**Band gaps across crystals that contain selenium**

We look at 16 crystals that contain selenium. Their band gaps were calculated with r2SCAN+D3(BJ). The code was VASP. The structures used here come from an earlier relaxation with PBEsol. Mean atomic mass comes from the formula alone. No calculation is needed.

| crystal | mean atomic mass (u) | band gap (eV) |
|---|---|---|
| ZnHg4Se5 (R3m) | 126 | 0.000 |
| Ga2In2TeSe3 (Fmm2) | 92 | 0.000 |
| HgSe (P3_121) | 140 | 0.000 |
| SbAsTe2Se (Imm2) | 106 | 0.000 |
| Si2GeSnSe8 (Imm2) | 73 | 0.000 |
| Sb4Te3Se3 (C2/m) | 111 | 0.000 |
| InSb3Se2O4 (Amm2) | 70 | 0.000 |
| Cd2HgSeS2 (P3m1) | 95 | 0.440 |
| GaAgSe2 (I-42d) | 84 | 0.707 |
| Mg2Pb3SeS4 (Imm2) | 88 | 1.022 |
| Cd8SeS7 (P3m1) | 75 | 1.254 |
| Al2GaInSe6 (Pm) | 71 | 1.269 |
| Zn3CdSe4 (P3m1) | 78 | 1.480 |
| Mg3HgSe4 (Pm) | 74 | 1.681 |
| Zn5SeS4 (Cm) | 53 | 2.501 |
| MgSe (wurtzite) | 52 | 3.349 |

Crystals with a larger band gap mostly have a lower mean atomic mass. Compare Mg2Pb3SeS4 with InSb3Se2O4. Mg2Pb3SeS4 has the larger band gap: 1.022 eV against 0.000 eV. Its mean atomic mass is higher, though: 88 u against 70 u.